### Computed formation energy and effective hole mass of crystals of space group R3m that contain selenium

The table below gives the formation energy and effective hole mass of 6 crystals of space group R3m that contain selenium, all calculated with PBE+D3(BJ) in the unnamed code.

\begin{tabular}{lrr}
\hline
crystal & formation energy (eV/atom) & hole mass (mₑ) \\
\hline
ScBiTe2Se & -0.8224 & 0.15 \\
ZnSnSe2 & -0.4033 & 0.28 \\
InBiSe3 & -0.4481 & 0.40 \\
ZnPbTeSe & -0.2372 & 0.54 \\
HgPbTeSe & -0.0884 & 0.58 \\
CdPbTeSe & -0.1804 & 0.74 \\
\hline
\end{tabular}

The formation energy ranges from -0.8224 eV/atom for ScBiTe2Se to -0.0884 eV/atom for HgPbTeSe. On the whole, the effective hole mass is larger where the formation energy is higher. An exception is ZnSnSe2: its formation energy is higher than that of InBiSe3 (-0.4033 eV/atom against -0.4481 eV/atom), yet its effective hole mass is smaller (0.28 mₑ against 0.40 mₑ).